For 8 silicon-doped crystals that contain sulfur, we calculated the change in volume per atom, distance to the site's neighbours and gap between filled and empty levels with r2SCAN+D3(BJ), using the unnamed code. The results are collected in the table below.

```
crystal	crystal structure	defect	change in volume (%)	mean distance to neighbours (Å)	gap between filled and empty levels (eV)
Bi2Te2S	R-3m	Si-doped, cell of 35 atoms	-1.049	2.9719	0.2
HfS3	P2_1/m	Si-doped, cell of 32 atoms	0.539	2.7764	0.4
Y2CS	R-3m	Si-doped, cell of 28 atoms	3.245	2.7267	0.0
Ga4Te3S	Cm	Si-doped, cell of 32 atoms	-0.371	2.5287	0.0
As2S3	C2/m	Si-doped, cell of 30 atoms	-0.748	2.3271	0.0
Sb2S3	Pnma	Si-doped, cell of 40 atoms	-0.245	2.1578	0.9
GeS2	P4_2/nmc	Si-doped, cell of 24 atoms	-0.710	2.1518	1.6
BaLaAlS4	P2_1/m	Si-doped, cell of 28 atoms	-1.114	2.1182	0.0
```

No systematic connection between the gap between filled and empty levels and the change in volume per atom is apparent in these results.